Consider the following 11 crystals that contain oxygen. Their minimum direct gaps were calculated using GPAW at the LDA+U level, and the results are given in the table. It should be borne in mind that the atomic positions and cell shapes come from a prior relaxation with PBEsol. The mean atomic mass column is obtained from the formula alone, not from the computed results.

| crystal | mean atomic mass (u) | minimum direct gap (eV) |
|---|---|---|
| K2Li8NbVO10 (P1) | 19.9 | 2.6 |
| MnAl2O4 (spinel) | 24.7 | 3.2 |
| Cr2O3 (R-3c) | 30.4 | 3.6 |
| InCuSi2O6 (C2/c) | 33.1 | 1.8 |
| AlInCu2O4 (P2/m) | 41.6 | 1.5 |
| FeSbO3 (R3c) | 45.1 | 2.0 |
| GaInCu2O4 (P2/m) | 47.0 | 0.9 |
| ZrCu2WO6 (R-3) | 49.8 | 1.0 |
| HfGeO4 (P-4m2) | 52.5 | 1.1 |
| ZrHfO4 (P-4m2) | 55.6 | 4.3 |
| Ba2AuClO2 (R-3m) | 89.8 | 2.2 |

Of all the crystals listed, ZrHfO4 has the largest minimum direct gap (4.3 eV) and GaInCu2O4 the smallest (0.9 eV). In this table there is no clear relation between the minimum direct gap and the mean atomic mass. Splitting the table, the mean minimum direct gap is 1.3 eV for the 4 crystals that contain copper and 2.7 eV for the remaining ones.